### Computed effective electron mass and minimum direct gap of crystals that contain silicon

Using SIESTA with AM05, we computed the effective electron mass and minimum direct gap of 12 crystals that contain silicon. The results are listed in the table. Before these calculations, all structures had been relaxed with PBEsol.

| crystal | structure | electron mass (mₑ) | minimum direct gap (eV) |
|---|---|---|---|
| SiSn | R3m | 0.12 | 0.4 |
| Cd2SiSnO6 | R3 | 0.21 | 1.7 |
| ZnGa6SiN8 | P-42m | 0.19 | 1.8 |
| Mg2SiSnO6 | Cc | 0.40 | 2.3 |
| SnSiO4 | P2 | 0.49 | 2.7 |
| SiC | R3m | 0.39 | 3.0 |
| KYSi2O6 | I-42m | 0.51 | 3.5 |
| Si2SnO6 | C2 | 0.60 | 3.5 |
| SiGeO4 | P2 | 0.53 | 4.1 |
| ZrSiO4 | P2 | 1.80 | 4.6 |
| HfSiO4 | P2 | 1.93 | 4.9 |
| Si2CO6 | C2 | 0.62 | 6.4 |

The effective electron mass ranged from 0.12 mₑ for SiSn to 1.93 mₑ for HfSiO4. I found that a larger effective electron mass usually went together with a larger minimum direct gap. This did not hold for Cd2SiSnO6 and ZnGa6SiN8. The effective electron mass of Cd2SiSnO6 was larger, 0.21 mₑ against 0.19 mₑ, yet its minimum direct gap was smaller, 1.7 eV against 1.8 eV.